Computed values of basal-plane product of resistivity and mean free path, volume per atom and basal-plane Drude plasma energy for crystals of space group I4/m

This table holds calculated basal-plane product of resistivity and mean free path, volume per atom and basal-plane Drude plasma energy for 6 crystals of space group I4/m. I ran the calculations in the unnamed plane-wave code at the r2SCAN level.

| crystal | basal-plane product of resistivity and mean free path (×10⁻¹⁶ Ω m²) | volume per atom (Å³) | basal-plane Drude plasma energy (eV) |
|---|---|---|---|
| Al4Co | 19.8 | 13.82 | 4.18 |
| Cu4Mo | 15.0 | 12.39 | 2.86 |
| Ni4Mo | 12.3 | 11.33 | 2.95 |
| Pt4Mo | 12.0 | 15.19 | 4.06 |
| Al4Ag | 8.2 | 16.37 | 9.14 |
| Al4Cu | 7.5 | 14.97 | 9.57 |

The volume per atom of Al4Ag, 16.37 Å³, is the largest in the table, and that of Ni4Mo, 11.33 Å³, is the smallest. In most pairs of crystals, the one with the larger volume per atom also has the higher basal-plane Drude plasma energy. The tendency does not hold for Cu4Mo and Ni4Mo. The volume per atom of Cu4Mo is larger (12.39 Å³ against 11.33 Å³), but its basal-plane Drude plasma energy (2.86 eV) is lower than that of Ni4Mo (2.95 eV). For the crystals that contain molybdenum, 3 in all, the volume per atom averages 12.97 Å³, while the others average 15.05 Å³.